Using VASP with LDA, the formation energy and band gap were calculated for 14 crystals that contain cadmium, and the results are collected below. The values of mean atomic mass derive from the composition, not from the calculations.

```
crystal               formation energy (eV/atom)  band gap (eV)  mean atomic mass (u)
Mg3Cd4 (C2/m)                            -0.0811           0.00                 74.65
CdSiBi2 (P3m1)                            0.3537           0.00                139.61
Zn5CdTe3S3 (P3m1)                        -0.5267           0.00                 76.52
CdPbTe2 (R-3m)                           -0.3005           0.00                143.70
MgCd5As4 (P-42m)                          0.0307           0.00                 88.60
LiCdN (half-Heusler)                     -0.1705           0.00                 44.45
CdO (zinc blende)                        -1.1958           0.00                 64.20
ZnCdSb3I (Cc)                            -0.1944           0.88                111.66
CdS (wurtzite)                           -0.6764           1.03                 72.23
Mg3Cd4HgS8 (Pm)                          -0.9366           1.24                 61.23
Mg3Zn2Cd3S8 (Pm)                         -1.0329           1.82                 49.84
CdGe2SnO7 (C2)                           -1.8628           1.84                 44.40
Li6CdCl8 (Fm-3m)                         -1.8610           4.00                 29.18
Rb4Ca3CdCl12 (Im-3m)                     -2.2266           4.41                 50.00
```

Crystals with a higher formation energy tend to have a smaller band gap. ZnCdSb3I and CdO run against this tendency. The formation energy of ZnCdSb3I is higher (-0.1944 eV/atom against -1.1958 eV/atom), yet its band gap is larger (0.88 eV against 0.00 eV). The formation energy ranges from -2.2266 eV/atom for Rb4Ca3CdCl12 to 0.3537 eV/atom for CdSiBi2.